## Density of states near the Fermi level and elastic constant C33 calculated for crystals that contain tin

For 18 crystals that contain tin, the density of states near the Fermi level and elastic constant C33 were obtained from PBEsol calculations in the unnamed plane-wave code and are collected in the following table.

```
crystal     structure  DOS within 0.2 eV of the Fermi level (states/eV per atom)  C33 (GPa)
LaScSn         I4/mmm                                                      1.498     118.82
CoAuSn         I4/mmm                                                      0.828     245.91
V2SnC        P6_3/mmc                                                      0.740     272.08
Ni3Sn2Sb       P6/mmm                                                      0.664     215.07
Nb4Sn3         I4/mmm                                                      0.643     230.63
AgSn3           P-6m2                                                      0.454     102.24
CoCuSn4        P4/mmm                                                      0.441     142.50
InAuSn         I4/mmm                                                      0.440      99.38
Cu3Pd3Sn2       P-6m2                                                      0.408     253.67
NiPt2Sn        P4/mmm                                                      0.398     310.58
InAuSn2        P4/mmm                                                      0.393      73.59
NiCuSn           I4mm                                                      0.380     237.97
AgPd2Sn         P-6m2                                                      0.365     181.87
InCu6Sn         P-6m2                                                      0.299     227.74
CuAg2Sn         I-4m2                                                      0.255     128.77
Hg2SnS3         P-3m1                                                      0.207      98.82
Si3Ge2SnC2       P3m1                                                      0.152     264.00
Zn2SnS3         P-3m1                                                      0.100     130.52
```

The density of states near the Fermi level ranges from 0.100 states/eV per atom for Zn2SnS3 to 1.498 states/eV per atom for LaScSn. No consistent trend linking the elastic constant C33 to the density of states near the Fermi level can be identified from the values listed.